The table lists the band gap and formation energy of 13 crystals of space group R-3, calculated with r2SCAN in GPAW. Values of mean atomic mass follow from each formula and are not outputs of the calculations.

```
crystal     band gap (eV)  formation energy (eV/atom)  mean atomic mass (u)
MgSiO3              7.039                       -2.91                 20.08
BaSnB2O6            4.638                       -2.60                 37.37
ZnCdC2O6            3.965                       -1.55                 29.78
SiSn3O8             2.063                       -1.93                 42.68
MnGeO3              1.859                       -1.88                 35.11
NaBiO3              1.752                       -1.29                 55.99
VCrF6               1.072                       -3.16                 27.12
TiFeBi2O6           0.470                       -1.85                 61.77
Zr3Hf3AlSn          0.000                       -0.27                119.35
MnFeBi2O6           0.000                       -1.49                 62.47
NbAl10W             0.000                       -0.23                 45.55
NiPt3As8            0.000                       -0.50                103.61
CuSnO3              0.000                       -1.24                 46.05
```

The formation energy ranges from -3.16 eV/atom for VCrF6 to -0.23 eV/atom for NbAl10W. As a tendency, band gap and formation energy move in opposite directions across these crystals. ZnCdC2O6 has a larger band gap than VCrF6 (3.965 eV against 1.072 eV), yet its formation energy is higher: -1.55 eV/atom against -3.16 eV/atom. The results say nothing about whether all of these crystals can be made, and some of them exist only on paper.